Calculated lattice parameter a and lattice parameter b for crystals of space group Pmmm that contain lead

We calculated the lattice parameter a and lattice parameter b of 8 crystals of space group Pmmm that contain lead with r2SCAN+rVV10, using the unnamed code, and collect the values below.

```json
[
  {"crystal": "Ti2CdPb", "a (Å)": 3.0492, "b (Å)": 4.20},
  {"crystal": "Pb2TeSe", "a (Å)": 4.4540, "b (Å)": 6.35},
  {"crystal": "Pb4Se3S", "a (Å)": 4.3060, "b (Å)": 6.10},
  {"crystal": "Pb2TeS", "a (Å)": 4.3727, "b (Å)": 6.29},
  {"crystal": "Hf2Pb2N3F3", "a (Å)": 4.0470, "b (Å)": 4.21},
  {"crystal": "Zr2Pb2N3F3", "a (Å)": 4.0744, "b (Å)": 4.23},
  {"crystal": "SrHfTiPbO6", "a (Å)": 4.0383, "b (Å)": 5.65},
  {"crystal": "Pb6Te3SeS2", "a (Å)": 4.4042, "b (Å)": 6.31}
]
```

The lattice parameter a spans from 3.0492 Å for Ti2CdPb to 4.4540 Å for Pb2TeSe. As the lattice parameter b grows, the lattice parameter a tends to grow with it, though not in every case. SrHfTiPbO6 and Hf2Pb2N3F3 go against this tendency. SrHfTiPbO6 has the larger lattice parameter b (5.65 Å against 4.21 Å), yet its lattice parameter a, 4.0383 Å, is smaller than that of Hf2Pb2N3F3, 4.0470 Å. The lattice parameter b barely separates Ti2CdPb (4.20 Å) from Hf2Pb2N3F3 (4.21 Å), while the lattice parameter a does: 3.0492 Å against 4.0470 Å. The 3 crystals that contain tellurium have a mean lattice parameter a of 4.4103 Å, the others one of 3.9030 Å.

It remains open from these calculations whether all of the crystals can be made, since some exist only on paper.